# Crystals with the zinc-blende structure and their bulk modulus, elastic constant C44 and lattice parameter a

The table we put together listed the bulk modulus, elastic constant C44 and lattice parameter a of 7 crystals with the zinc-blende structure, all calculated with SCAN in VASP 6.6.1.

```
crystal,bulk modulus (GPa),C44 (GPa),a (Å)
ZnSe,68,38,5.6418
InAs,58,36,6.0890
SiGe,85,77,5.5467
HgSe,51,21,6.1528
GaAs,68,47,5.6660
ZnO,159,73,4.5522
AlAs,77,58,5.6718
```

Crystals whose elastic constant C44 was higher usually had a bulk modulus that was higher as well, with some exceptions. An exception we marked was SiGe. Its elastic constant C44 of 77 GPa was higher than the 73 GPa of ZnO, but its bulk modulus of 85 GPa came out lower than the 159 GPa of ZnO.